Minimum direct gaps calculated for crystals that contain arsenic

The following table gives the minimum direct gaps of 17 crystals that contain arsenic, as calculated in VASP with r2SCAN+rVV10. The calculations were performed on crystal structures previously relaxed with PBEsol. The mean atomic mass in the table is not a result of the calculations. It follows directly from the formula.

```
crystal	minimum direct gap (eV)	mean atomic mass (u)
Al4Sb3As (P-43m)	1.3	69
AlIn3As4 (R3m)	0.5	84
NaAsPI (P4mm)	1.5	64
In3As2P (P3m1)	0.4	88
Ga5As3P2 (R3m)	1.3	64
Ga4Sb2AsP (Cm)	0.6	79
SrCd2As2 (P-3m1)	0.7	92
CoAs2 (P2_1/c)	0.3	70
Ba10As5Br4Cl (R-3m)	1.3	105
SrZnAsF (P4/nmm)	1.1	62
ScAsO4 (I4_1/amd)	4.3	31
Ga5Sb4As (Cm)	0.4	91
KAsS2 (R-3m)	2.0	45
YAsO4 (I4_1/amd)	4.5	38
Al3SbAsP (P3m1)	1.1	51
Al5GaAs6 (Pmm2)	1.7	55
CdAs2 (I4_122)	1.1	87
```

- At the upper end of the minimum direct gap values is YAsO4, with 4.5 eV. At the lower end is CoAs2, with 0.3 eV.
- In most cases, a larger minimum direct gap goes together with a lower mean atomic mass.
- Compare Ba10As5Br4Cl and CoAs2: the minimum direct gap is larger for Ba10As5Br4Cl (1.3 eV as opposed to 0.3 eV), yet the mean atomic mass of Ba10As5Br4Cl is higher, at 105 u against 70 u.

Whether all of these crystals can be made is not something these calculations can tell. Some of them are known only on paper.